The table below lists the volume per atom and density of 9 crystals that contain silicon. All values were calculated with PBE+D3(BJ) using the unnamed plane-wave code.

```
crystal      structure  volume per atom (Å³)  density (g/cm³)
Si2SnTe8C         P3m1                 53.75              3.1
SiGeS4            Pccm                 24.63              2.6
TiSi2SnS8        P-42m                 22.10              3.0
Ti3Si4SnS16      I-4m2                 21.80              2.8
K2SiPbO4          Pmmm                 15.06              5.2
SiPbN2            P3m1                 15.03              7.3
ZrHfSi2O8         C2/m                 12.55              5.0
CuSiO3          Pmn2_1                 12.24              3.8
SiC3              Pmm2                 11.59              2.3
```

When the entries are compared, no systematic connection is found between the volume per atom and the density. The density of a crystal is the mean atomic mass divided by the volume per atom. With the mass in u and the volume in Å³, the quotient is multiplied by 1.6605 to obtain the density in g/cm³.